Minimum direct gap and effective electron mass of crystals that contain hafnium: calculated values

The table lists the calculated minimum direct gap and effective electron mass of 11 crystals that contain hafnium, obtained at the PW91 level with SIESTA. All crystal structures had been relaxed beforehand using PBEsol. The average atomic mass came from the formula alone, not from the calculations.

| crystal | structure | minimum direct gap (eV) | mean atomic mass (u) | electron mass (mₑ) |
|---|---|---|---|---|
| Zr3Hf2O10 | I4/mmm | 3.509 | 52.71 | 0.86 |
| Zr2HfSiO8 | P-4m2 | 1.757 | 43.08 | 0.40 |
| BaSrHf2O6 | Amm2 | 3.908 | 67.79 | 0.46 |
| ZrHf3O8 | Cm | 4.426 | 62.89 | 0.62 |
| HfGeO4 | P-42_1m | 2.437 | 52.52 | 0.43 |
| HfSnPb2O6 | P4/mmm | 2.470 | 80.76 | 0.29 |
| ZrHf3O8 | I-42m | 4.430 | 62.89 | 0.84 |
| Sr2HfSnO6 | P4/m | 3.905 | 56.84 | 0.45 |
| Hf2SiSnO8 | Pm | 2.646 | 52.65 | 0.43 |
| Sr2ZrHfO6 | I4/m | 3.937 | 54.09 | 0.65 |
| Sr2ZrHfO6 | P4mm | 3.753 | 54.09 | 0.57 |

At one end of the range was Zr3Hf2O10, with an effective electron mass of 0.86 mₑ. At the other was HfSnPb2O6, with 0.29 mₑ. Broadly, the crystals with the larger effective electron masses were also those with the larger minimum direct gaps. One exception was Zr3Hf2O10 compared with BaSrHf2O6. Its effective electron mass was larger, at 0.86 mₑ versus 0.46 mₑ, but its minimum direct gap, at 3.509 eV, was smaller than the 3.908 eV of BaSrHf2O6. For the 6 crystals that contain zirconium, the average effective electron mass was 0.66 mₑ. The remaining crystals averaged 0.41 mₑ.